This table covers 16 point defects in crystals that contain germanium. For each, it gives the maximum gap near the Fermi level and outward shift of the neighbours, calculated with r2SCAN+rVV10 in VASP.

| crystal | crystal structure | defect | max. gap near the Fermi level (eV) | mean outward shift of neighbours (Å) |
|---|---|---|---|---|
| GeSe | Pnma | Ge vacancy, cell of 31 atoms | 1.136 | -0.066 |
| GeBiSbTe4 | R3m | Bi vacancy, cell of 27 atoms | 0.768 | -0.011 |
| GeSnO2 | P4/nmm | Ge vacancy, cell of 31 atoms | 0.839 | 0.229 |
| GeSnTeS | R3m | Ge-on-Sn antisite, cell of 28 atoms | 0.526 | -0.163 |
| ScGe2SbTe5 | P3m1 | Te vacancy (next to 3 Sb), cell of 35 atoms | 0.216 | -0.128 |
| Ge7SnSe7S | Pm | Se vacancy (site 4 of 7), cell of 31 atoms | 0.800 | 0.131 |
| GeBi2Se4 | R3m | Bi vacancy (site 2 of 2), cell of 27 atoms | 0.348 | 0.064 |
| Ge2Sb2Te5 | P-3m1 | Sb-on-Ge antisite, cell of 36 atoms | 0.219 | 0.081 |
| GeBi3SbTe7 | P3m1 | Te vacancy (site 3 of 7), cell of 35 atoms | 0.233 | -0.156 |
| ScGeBi3Te7 | P3m1 | Te vacancy (site 4 of 7), cell of 35 atoms | 0.384 | -0.242 |
| Ge2Bi2Te5 | P-3m1 | Te vacancy (next to 6 Ge), cell of 35 atoms | 0.343 | -0.054 |
| GeSb2Te4 | R3m | Sb-on-Ge antisite, cell of 28 atoms | 0.214 | 0.089 |
| Si2GeSn | P-4m2 | Si-on-Sn antisite, cell of 32 atoms | 0.410 | -0.180 |
| GeBi2Te4 | R3m | Ge vacancy, cell of 27 atoms | 0.442 | -0.007 |
| Ge2TeSe | R3m | Ge-on-Se antisite, cell of 28 atoms | 0.401 | -0.111 |
| GeBiSb3Te7 | P3m1 | Sb vacancy (site 3 of 3), cell of 35 atoms | 0.533 | 0.003 |

The outward shift of the neighbours ranges from -0.242 Å for the Te vacancy in ScGeBi3Te7 to 0.229 Å for the Ge vacancy in GeSnO2. The maximum gap near the Fermi level does not follow the outward shift of the neighbours in any clear way here.